### Computed volume per atom and band gap of crystals that contain sodium

Here we turn to 13 crystals that contain sodium. Their volume per atom and band gap, as listed in the table, come from calculations with PBE+D4 performed in CP2K.

```
crystal    structure  volume per atom (Å³)  band gap (eV)
NaCaO2        P4/mmm                13.837           0.00
NaIO4         I4_1/a                14.569           1.63
NaLi2As      Heusler                16.302           1.09
Na5In3O4      I4/mmm                17.469           0.00
RbNaF2          R-3m                17.889           5.57
NaGaCuS3        Imm2                18.091           0.00
NaLiCl2       P4/mmm                19.990           5.44
NaAg4Cl5        C2/m                21.507           1.25
NaAg2PS4       P-42c                22.228           1.32
NaAg2PS4         I-4                22.283           1.39
NaTl           Fd-3m                27.461           0.00
BaNaIn3P4      P-43m                29.230           0.00
KNaBr3          R-3c                32.293           0.00
```

Across these crystals, volume per atom and band gap appear to vary independently of one another.